Lattice parameter a and formation energy across crystals of space group I4/mcm that contain fluorine

Computed with PBE (Quantum ESPRESSO 7.5): lattice parameter a and formation energy for 7 crystals of space group I4/mcm that contain fluorine. Only the mean atomic mass is not a calculated value. It follows from the formula.

| crystal | a (Å) | formation energy (eV/atom) | mean atomic mass (u) |
|---|---|---|---|
| AlTlF4 | 5.201 | −2.972 | 51.2 |
| KInF4 | 5.372 | −2.601 | 38.3 |
| CsPbF3 | 6.854 | −2.529 | 79.4 |
| CdCuF4 | 5.448 | −1.840 | 42.0 |
| ZnCuF4 | 5.147 | −1.813 | 34.2 |
| NaAuF4 | 5.808 | −1.722 | 49.3 |
| AgAuF4 | 5.899 | −1.112 | 63.5 |

Where the lattice parameter a is larger, the mean atomic mass is mostly higher as well. One exception is CdCuF4. Its lattice parameter a is larger than that of AlTlF4 (5.448 Å vs 5.201 Å), but its mean atomic mass is lower (42.0 u vs 51.2 u). The lattice parameter a ranges from 5.147 Å for ZnCuF4 to 6.854 Å for CsPbF3.